Films with (11-20) faces that contain antimony and their electron affinity, ionisation energy and band gap

The table below lists electron affinity, ionisation energy and band gap for 17 films with (11-20) faces that contain antimony, all calculated at the HSE06 level with VASP. The crystal structures used here had been relaxed beforehand with PBEsol.

| crystal | crystal structure | film | electron affinity (eV) | ionisation energy (eV) | band gap (eV) |
|---|---|---|---|---|---|
| SrCd2SbP(11-20) | – | 9 Å, P at the surface | 2.80 | 3.9 | 1.143 |
| SrCd2SbAs(11-20) | – | 9 Å, As at the surface | 2.97 | 4.0 | 1.065 |
| Na6BiSb(11-20) | P-6m2 | 13.4 Å | 3.31 | 3.8 | 0.465 |
| InAlSb2(11-20) | R3m | 4.5 Å | 3.49 | 5.4 | 1.889 |
| GaInSbP(11-20) | P3m1 | 8.4 Å | 3.61 | 5.3 | 1.722 |
| B3BiSbAs(11-20) | P3m1 | 3.7 Å | 3.64 | 5.4 | 1.708 |
| AlIn2Sb2As(11-20) | P3m1 | 8.9 Å | 3.75 | 5.2 | 1.422 |
| Al5Sb3As2(11-20) | – | 11 Å, As at the surface | 3.80 | 5.7 | 1.850 |
| In20Sb2As3P15(11-20) | – | 10 Å, Sb at the surface | 3.90 | 5.4 | 1.530 |
| LiSbTe2(11-20) | R-3m | 8.5 Å | 3.91 | 5.0 | 1.062 |
| Al3GaSb4(11-20) | R3m | 8.7 Å | 3.94 | 5.2 | 1.254 |
| Al4GaSb2P3(11-20) | R3m | 8.1 Å | 4.04 | 5.5 | 1.464 |
| Al5SbAs4(11-20) | R3m | 8.2 Å | 4.05 | 5.6 | 1.533 |
| Sn2SbBr(11-20) | P-6m2 | 4.3 Å | 4.05 | 4.8 | 0.746 |
| BiSb(11-20) | R3m | 8.9 Å | 4.20 | 4.5 | 0.338 |
| AlGaSbP(11-20) | P3m1 | 6.1 Å | 4.41 | 5.4 | 1.032 |
| Ga3SbAs2(11-20) | P3m1 | 6.2 Å | 4.55 | 5.3 | 0.700 |

At 1.889 eV, the band gap of InAlSb2(11-20) is the largest in the set, while BiSb(11-20) comes lowest with 0.338 eV. With some exceptions, the crystals whose band gap is larger also show a higher ionisation energy. For SrCd2SbP(11-20) and Ga3SbAs2(11-20), things go the other way: SrCd2SbP(11-20) leads in band gap with 1.143 eV against 0.700 eV, but its ionisation energy is lower, at 3.9 eV compared with 5.3 eV. Another exception concerns AlIn2Sb2As(11-20) and AlGaSbP(11-20). With 1.422 eV against 1.032 eV, AlIn2Sb2As(11-20) has the larger band gap of the two, but its ionisation energy (5.2 eV) is lower than that of AlGaSbP(11-20) (5.4 eV). The band gap of SrCd2SbAs(11-20) (1.065 eV) is close to that of LiSbTe2(11-20) (1.062 eV), but the ionisation energy is not: 4.0 eV compared with 5.0 eV. The 4 crystals that contain indium have a mean band gap of 1.641 eV, and the others one of 1.105 eV.